# Results for crystals of two elements: band gaps

The table lists the band gaps of 8 crystals of two elements, calculated with PBEsol0 in VASP. The calculations start from structures relaxed earlier with PBE. Only the mean atomic mass is taken directly from the formula.

| crystal | band gap (eV) | mean atomic mass (u) |
|---|---|---|
| BeTe2 (Pa-3) | 1.050 | 88 |
| Si7Ge (P-43m) | 1.544 | 34 |
| Ag2O (Pn-3m) | 1.809 | 77 |
| CdTe (zinc blende) | 1.954 | 120 |
| ScN (P6_3/mmc) | 2.160 | 29 |
| TiO2 (Pbcn) | 4.807 | 27 |
| TiO2 (C2/m) | 4.992 | 27 |
| BN (wurtzite) | 7.177 | 12 |

Where the band gap is larger, the mean atomic mass is mostly lower. A counterexample is CdTe, whose band gap of 1.954 eV is larger than the 1.544 eV of Si7Ge, while its mean atomic mass, 120 u, is higher than the 34 u found for Si7Ge. In the table, the largest band gap belongs to BN (7.177 eV) and the smallest band gap to BeTe2 (1.050 eV).